All the values in the table below come from calculations, not measurements: r2SCAN in the unnamed plane-wave code was used to work out the Drude plasma energy and basal-plane product of resistivity and mean free path of 12 crystals that contain silver.

```json
[
  {"crystal": "AlCuAg2", "structure": "P3m1", "Drude plasma energy (eV)": 7.1, "basal-plane product of resistivity and mean free path (×10⁻¹⁶ Ω m²)": 9.7},
  {"crystal": "AlAg5", "structure": "P-62m", "Drude plasma energy (eV)": 7.6, "basal-plane product of resistivity and mean free path (×10⁻¹⁶ Ω m²)": 12.1},
  {"crystal": "AgIr", "structure": "WC type", "Drude plasma energy (eV)": 6.2, "basal-plane product of resistivity and mean free path (×10⁻¹⁶ Ω m²)": 6.2},
  {"crystal": "AlCuAg", "structure": "P3m1", "Drude plasma energy (eV)": 7.8, "basal-plane product of resistivity and mean free path (×10⁻¹⁶ Ω m²)": 9.0},
  {"crystal": "AgSb", "structure": "WC type", "Drude plasma energy (eV)": 8.3, "basal-plane product of resistivity and mean free path (×10⁻¹⁶ Ω m²)": 8.0},
  {"crystal": "AgAuPdSn2", "structure": "P3m1", "Drude plasma energy (eV)": 5.8, "basal-plane product of resistivity and mean free path (×10⁻¹⁶ Ω m²)": 12.4},
  {"crystal": "Ti2CuAg", "structure": "P3m1", "Drude plasma energy (eV)": 2.0, "basal-plane product of resistivity and mean free path (×10⁻¹⁶ Ω m²)": 24.8},
  {"crystal": "TaAl3Ag2", "structure": "P4mm", "Drude plasma energy (eV)": 5.0, "basal-plane product of resistivity and mean free path (×10⁻¹⁶ Ω m²)": 10.8},
  {"crystal": "Al4Ag", "structure": "I4/m", "Drude plasma energy (eV)": 9.5, "basal-plane product of resistivity and mean free path (×10⁻¹⁶ Ω m²)": 8.2},
  {"crystal": "Ag2H", "structure": "CdI2 type", "Drude plasma energy (eV)": 6.3, "basal-plane product of resistivity and mean free path (×10⁻¹⁶ Ω m²)": 18.4},
  {"crystal": "Ag2F", "structure": "CdI2 type", "Drude plasma energy (eV)": 4.8, "basal-plane product of resistivity and mean free path (×10⁻¹⁶ Ω m²)": 17.0},
  {"crystal": "AgO", "structure": "P4_2/mmc", "Drude plasma energy (eV)": 3.3, "basal-plane product of resistivity and mean free path (×10⁻¹⁶ Ω m²)": 22.1}
]
```

Of the crystals in the table, Al4Ag has the highest Drude plasma energy, at 9.5 eV, and Ti2CuAg has the lowest, at 2.0 eV. As a rule, crystals with a higher Drude plasma energy have a smaller basal-plane product of resistivity and mean free path, though there are exceptions. Compared with AgIr, AlAg5 has the higher Drude plasma energy (7.6 eV against 6.2 eV), yet its basal-plane product of resistivity and mean free path of 12.1 ×10⁻¹⁶ Ω m² is larger than the 6.2 ×10⁻¹⁶ Ω m² of AgIr.